# Table of minimum direct gaps for crystals that contain thallium

We now look at 6 crystals that contain thallium. Their minimum direct gaps, as given below, come from PBE calculations carried out in GPAW 26.7.0. Before these calculations, the structures were relaxed with a different method, PBEsol. We should keep in mind that the mean atomic mass comes from the formula alone, not from the calculations.

\begin{tabular}{lrrr}
\hline
crystal & structure & mean atomic mass (u) & minimum direct gap (eV) \\
\hline
Hf2TlSbO6 & Amm2 & 78 & 2.662 \\
Mg2AlTlI8 & Cmmm & 108 & 0.986 \\
ScZr2TlO6 & Amm2 & 53 & 3.530 \\
AlTlF4 & P4/mmm & 51 & 4.308 \\
NbTl3Se2S2 & Fmm2 & 116 & 1.532 \\
Zr2AlTlO6 & Amm2 & 51 & 3.120 \\
\hline
\end{tabular}

There is a general tendency for the minimum direct gap to be smaller in crystals whose mean atomic mass is higher. An exception appears with ScZr2TlO6 and Zr2AlTlO6. The minimum direct gap of ScZr2TlO6 is larger (3.530 eV, against 3.120 eV for Zr2AlTlO6), even though ScZr2TlO6 has the higher mean atomic mass (53 u, against 51 u). The largest minimum direct gap in the table belongs to AlTlF4 (4.308 eV). The smallest minimum direct gap belongs to Mg2AlTlI8 (0.986 eV).